Point defects in crystals that contain oxygen: maximum gap near the Fermi level and maximum atomic spin moment

We ran RPBE calculations in VASP 6.6.1 on 11 point defects in crystals that contain oxygen, and what you see in the table are the resulting maximum gap near the Fermi level and maximum atomic spin moment. The structures weren't relaxed again. They had been relaxed with PBE before.

```
crystal,crystal structure,defect,max. gap near the Fermi level (eV),max. spin moment of an atom (μB)
Mg2SiO4,spinel,"Al-doped, cell of 56 atoms",4.81,0.078
LuScSi2O7,C2,"Cd-doped, cell of 44 atoms",4.61,0.120
Si2GeO6,C2,"Ga-doped, cell of 36 atoms",4.36,0.153
SiO2,P4_12_12,"Si vacancy, cell of 23 atoms",3.96,0.768
Na2TaNbO6,R3,"Ta interstitial, cell of 41 atoms",2.49,0.673
KNbO3,P4mm,"Nb vacancy, cell of 29 atoms",1.92,0.781
SiGe2PbO8,C2,12.5% N,1.83,0.633
TiO2,P4_2/mnm,"Ti vacancy, cell of 47 atoms",1.60,0.790
AlGa3O6,Cm,"Pb-doped, cell of 30 atoms",1.18,0.192
Ba2ScTaO6,Amm2,8.33% P,1.05,0.306
ZnRh2O4,spinel,"Rh vacancy, cell of 55 atoms",0.45,0.103
```

The maximum gap near the Fermi level spans from 0.45 eV for the Rh vacancy in ZnRh2O4 up to 4.81 eV for Al-doped Mg2SiO4. For maximum gap near the Fermi level and maximum atomic spin moment, there's no clear pattern across the table. The 5 crystals that contain silicon have a mean maximum gap near the Fermi level of 3.91 eV, and the rest have one of 1.45 eV.